Point defects in crystals that contain aluminium: change in volume per atom and distance to the site's neighbours

What follows is a table of 11 point defects in crystals that contain aluminium. The change in volume per atom and distance to the site's neighbours in it were calculated at the PET-MAD-S 1.6 level with UPET 0.3.1.

```
crystal     crystal structure                      defect  change in volume (%)  mean distance to neighbours (Å)
AlGaBAs3                 P3m1  Hg-doped, cell of 36 atoms                 1.135                            2.531
AlNi                CsCl type                    6.25% Zn                −0.139                            2.502
TiAlRu2               Heusler  Zn-doped, cell of 32 atoms                 0.060                            2.626
ScAl2GaS6                  R3  Zn-doped, cell of 30 atoms                 0.478                            2.492
Ga3AlAs4                 Amm2                    6.25% Si                −0.191                            2.389
AlGaIn2Sb4              I-42m  Mg-doped, cell of 32 atoms                 0.952                            2.768
TiAl                   P4/mmm                       25% B                −8.213                            2.754
AlCo2Si2                P-3m1  As-doped, cell of 45 atoms                 0.574                            2.589
AlInB2P4                  R3m  Ge-doped, cell of 32 atoms                 3.609                            2.353
AlAgS2                   P3m1  Zn-doped, cell of 36 atoms                −0.481                            2.408
Al                        fcc                     3.7% In                 2.425                            2.901
```

If you sort by change in volume per atom, Ge-doped AlInB2P4 comes out on top with 3.609 % and TiAl with 25% B at the bottom with −8.213 %. There is no clear trend linking distance to the site's neighbours and change in volume per atom among the entries here. Compare Mg-doped AlGaIn2Sb4 and TiAl with 25% B. Their distance to the site's neighbours is almost equal, 2.768 Å and 2.754 Å, while the change in volume per atom is 0.952 % for Mg-doped AlGaIn2Sb4 and −8.213 % for TiAl with 25% B.